### Comparing Fermi velocity, formation energy and density of states near the Fermi level in crystals that contain titanium

We calculated the Fermi velocity, formation energy and density of states near the Fermi level of 8 crystals that contain titanium with BLYP, using SIESTA. The results are shown in the table below.

```
crystal	structure	mean Fermi velocity (×10⁵ m/s)	formation energy (eV/atom)	DOS within 0.2 eV of the Fermi level (states/eV per atom)
TiAl2Ag	R3m	2.798	-0.07	0.8
TiHClO	Pmm2	2.251	-1.40	0.3
TiAlNiCu	F-43m	3.095	-0.49	0.5
Ti3Cu	Cu3Au type	1.678	0.00	1.7
Ti3Ag	Cu3Au type	1.658	0.09	1.9
TiAlCuIr	F-43m	2.715	-0.72	0.9
TiAl2Cu	R3m	3.072	-0.09	0.6
Ti3Au	Cu3Au type	1.696	-0.22	1.8
```

- Comparing any two crystals in the table, the one with the higher formation energy will usually have the higher density of states near the Fermi level too. This is a general pattern rather than a rule without exceptions.
- We can see an exception when we compare TiAl2Ag with Ti3Au. TiAl2Ag has the higher formation energy (-0.07 eV/atom against -0.22 eV/atom), and yet its density of states near the Fermi level of 0.8 states/eV per atom is lower than the 1.8 states/eV per atom of Ti3Au.
- Look at the series Ti3Cu 0.00 eV/atom, Ti3Ag 0.09 eV/atom, Ti3Au -0.22 eV/atom. The crystals share all elements but one, and that one moves down a group. The formation energy changes along the way, but not always in the same direction.
- The crystal with the highest formation energy is Ti3Ag (0.09 eV/atom), and the one with the lowest formation energy is TiHClO (-1.40 eV/atom).